Let me start with what is in the table: 10 films with (100) faces and their electron affinity, band gap and ionisation energy, each value from a SIESTA 5.4.2 calculation with PBEsol+D3(BJ). These calculations start from structures relaxed earlier with another method, namely PBEsol.

```
crystal	crystal structure	film	electron affinity (eV)	band gap (eV)	ionisation energy (eV)
Al3GaInAs5(100)	Imm2	4.1 Å	3.6	1.556	5.18
AlGa2Sb3(100)	Imm2	8.7 Å	3.9	0.647	4.56
KCuS2(100)	Cmcm	8.1 Å	4.4	0.189	4.56
SnO2(100)	I4/m	5.3 Å	6.5	0.272	6.81
Ga3As2P(100)	Pmn2_1	4.0 Å	3.6	1.683	5.26
Al2O3(100)	C2/m	5.8 Å	3.0	4.169	7.14
Al3SbAs2(100)	Imm2	4.1 Å	3.6	1.764	5.34
AgAuTe(100)	Cmcm	6.6 Å	4.0	0.873	4.85
MgGeO3(100)	Pnma	5.1 Å	4.0	2.089	6.07
GaInP2(100)	Pmn2_1	6.0 Å	4.7	0.606	5.31
```

There's a trend here: go to a larger electron affinity and the band gap tends to be smaller. Take MgGeO3(100) and Al3GaInAs5(100), though. The electron affinity of MgGeO3(100) is larger, 4.0 eV to 3.6 eV, but its band gap, at 2.089 eV, is larger than the 1.556 eV of Al3GaInAs5(100). Of all the crystals here, SnO2(100) gives the largest electron affinity, 6.5 eV, and Al2O3(100) the smallest electron affinity, 3.0 eV.